Data on defect formation energy, density of states near the Fermi level and maximum shift of a host atom for point defects in crystals that contain silicon

Calculations with PBEsol in the unnamed code give the defect formation energy, density of states near the Fermi level and maximum shift of a host atom of 6 point defects in crystals that contain silicon, collected in the table.

```
crystal      crystal structure                                               defect  defect formation energy (eV)  DOS within 0.4 eV of the Fermi level (states/eV per atom)  max. shift of a host atom (Å)
ZrCo2Si2                I4/mmm                  Co-on-Si antisite, cell of 25 atoms                         2.207                                                      0.640                            0.1
NbSi2                   P6_422                     N interstitial, cell of 28 atoms                         1.462                                                      0.302                            0.3
Pt2SiGe                 Pmc2_1                  Si-on-Ge antisite, cell of 32 atoms                        -0.530                                                      0.263                            0.1
WSiGe                       Cm  Si vacancy (next to 5 Ge and 5 W), cell of 35 atoms                         2.031                                                      0.310                            0.2
Zr2Nb3SiCN3                 Cm           Nb vacancy (6-fold site), cell of 29 atoms                         2.055                                                      0.382                            1.1
ThPt2Si2                P4/nmm                    Si interstitial, cell of 31 atoms                         3.388                                                      0.350                            0.9
```

In most cases, the density of states near the Fermi level is higher where the defect formation energy is higher. The Si interstitial in ThPt2Si2 departs from this trend: its defect formation energy of 3.388 eV exceeds the 2.207 eV of the Co-on-Si antisite in ZrCo2Si2, yet its density of states near the Fermi level of 0.350 states/eV per atom is lower than the 0.640 states/eV per atom of the Co-on-Si antisite in ZrCo2Si2. The defects considered carry no charge. Their energies are given for atoms exchanged with the pure elements.